# Calculated volume per atom and minimum direct gap of crystals of space group C222

Calculated values of volume per atom and minimum direct gap for 8 crystals of space group C222 are collected in the table. All calculations used r2SCAN and were run in VASP.

```
crystal,volume per atom (Å³),minimum direct gap (eV)
ZnBe2Cl6,28.0,5.52
Al5InP6,21.2,1.98
Ga6AsP5,20.6,1.81
Zr2HfTiO8,13.5,3.43
Y2Sc5InN8,12.5,0.89
ScNb2AlO8,12.3,2.29
ZrTi3O8,12.2,2.66
ZnBe2H6,10.0,6.06
```

Ranked by minimum direct gap, the crystals show no orderly sequence in volume per atom.